# Computed values of band gap and formation energy for crystals of space group Pm

The table below lists the band gap and formation energy of 8 crystals of space group Pm, as I calculated them with LDA in GPAW 26.7.0. Unlike the other columns, the mean atomic mass comes from the formula, not from the calculations.

| crystal | band gap (eV) | formation energy (eV/atom) | mean atomic mass (u) |
|---|---|---|---|
| CuAg5Sn2 | 0.000 | −0.005 | 105.0 |
| Al3SbAs3P | 0.000 | −0.225 | 57.3 |
| Zn5CdHg2Te8 | 0.457 | −0.316 | 116.3 |
| Ni4SiGe3 | 0.000 | −0.442 | 60.1 |
| Zn5CdHg2Se8 | 0.268 | −0.517 | 92.0 |
| Ti2PtIrSi4 | 0.000 | −0.639 | 74.4 |
| Zn5CdHg2S8 | 0.899 | −0.701 | 68.6 |
| ZrHf3Pb4S12 | 0.923 | −1.272 | 92.0 |

As a rule, the formation energy falls as the band gap rises in this table, though not in every case. The tendency does not hold for Zn5CdHg2Te8 and Ti2PtIrSi4. The band gap of Zn5CdHg2Te8 is larger (0.457 eV against 0.000 eV), but its formation energy (−0.316 eV/atom) is higher than that of Ti2PtIrSi4 (−0.639 eV/atom). One element changes down its group in Zn5CdHg2S8 0.899 eV, Zn5CdHg2Se8 0.268 eV, Zn5CdHg2Te8 0.457 eV, and the band gap follows no single direction. The 3 crystals that contain cadmium have a mean band gap of 0.541 eV, the others one of 0.185 eV.